# Tin-doped crystals: distance to the site's neighbours, density of states near the Fermi level, substitution energy and change in volume per atom

For 8 tin-doped crystals, I computed the distance to the site's neighbours, density of states near the Fermi level, substitution energy and change in volume per atom with the unnamed code at the LDA level, and the results are collected in the following table.

```
crystal     crystal structure                      defect  mean distance to neighbours (Å)  DOS within 0.4 eV of the Fermi level (states/eV per atom)  substitution energy (eV)  change in volume (%)
Al2Ga4PN5                P3m1  Sn-doped, cell of 48 atoms                             2.10                                                        0.1                       4.6                 2.196
Ga2BiAs                   R3m  Sn-doped, cell of 52 atoms                             2.59                                                        0.1                       0.3                 0.519
NiPdSi                  P-62m  Sn-doped, cell of 27 atoms                             2.58                                                        0.2                       1.2                 2.748
TiTaNbC3                 P3m1  Sn-doped, cell of 24 atoms                             2.24                                                        0.3                       6.0                 1.544
YIr2Si2                I4/mmm  Sn-doped, cell of 25 atoms                             2.57                                                        0.3                       2.0                 2.630
CoSi2                fluorite  Sn-doped, cell of 24 atoms                             2.40                                                        0.3                       1.8                 3.275
ZrHf2Ti2N5                R3m  Sn-doped, cell of 40 atoms                             2.25                                                        0.3                       6.7                 0.826
Ta2Nb4C3                   Cm  Sn-doped, cell of 27 atoms                             2.41                                                        0.4                       2.7                 0.827
```

Sn-doped Ga2BiAs has the largest distance to the site's neighbours in the table, at 2.59 Å, while Sn-doped Al2Ga4PN5 has the smallest, at 2.10 Å. The table shows a general trend of lower substitution energies in crystals with larger distances to the site's neighbours. The tendency does not hold for Sn-doped ZrHf2Ti2N5 and Sn-doped Al2Ga4PN5. The distance to the site's neighbours is 2.25 Å for Sn-doped ZrHf2Ti2N5 and 2.10 Å for Sn-doped Al2Ga4PN5, so it is larger for Sn-doped ZrHf2Ti2N5, whereas the substitution energy of Sn-doped ZrHf2Ti2N5 (6.7 eV) is higher than that of Sn-doped Al2Ga4PN5 (4.6 eV). Taking the 3 crystals that contain silicon as a group, I obtain a mean distance to the site's neighbours of 2.52 Å, against 2.32 Å for all other entries. The energies listed are those of neutral defects, where atoms are exchanged with the pure elements.